Here we look at 8 silicon-doped crystals. For each one, the maximum atomic spin moment, distance to the site's neighbours, substitution energy and gap between filled and empty levels were computed with r2SCAN, using the unnamed code, and the results are collected in the table.

| crystal | crystal structure | defect | max. spin moment of an atom (μB) | mean distance to neighbours (Å) | substitution energy (eV) | gap between filled and empty levels (eV) |
|---|---|---|---|---|---|---|
| Cu2GeO4 | I4_1/amd | Si-doped, cell of 28 atoms | 0.690 | 1.65 | -3.33 | 0.947 |
| Ca2NCl | R-3m | Si-doped, cell of 28 atoms | 0.343 | 2.77 | 4.29 | 0.471 |
| CdGeP2 | I-42d | Si-doped, cell of 32 atoms | 0.243 | 2.49 | 1.55 | 0.124 |
| MgScGaSnN4 | Pm | Si-doped, cell of 32 atoms | 0.221 | 2.51 | 3.87 | 0.910 |
| Na4HgP2 | R-3m | Si-doped, cell of 28 atoms | 0.197 | 2.42 | 2.23 | 0.000 |
| Al5In2As4P3 | R3m | Si-doped, cell of 42 atoms | 0.169 | 2.47 | 2.64 | 0.000 |
| PtS | P4_2/mmc | Si-doped, cell of 32 atoms | 0.167 | 2.31 | 1.98 | 0.019 |
| Sc2AlGaO6 | R3 | Si-doped, cell of 40 atoms | 0.079 | 1.83 | 0.64 | 0.000 |

- Sort the rows by maximum atomic spin moment and the gap between filled and empty levels mostly climbs along with it, so a larger maximum atomic spin moment usually means a larger gap between filled and empty levels.
- Not every pair follows this rule. Si-doped Na4HgP2 has a larger maximum atomic spin moment than Si-doped PtS (0.197 μB against 0.167 μB), yet its gap between filled and empty levels is smaller: 0.000 eV against 0.019 eV.
- Group the crystals by whether they contain phosphorus. The 3 that do have a mean gap between filled and empty levels of 0.041 eV, the others one of 0.469 eV.

All defects are taken as neutral. Their energies refer to atoms exchanged with the pure elements.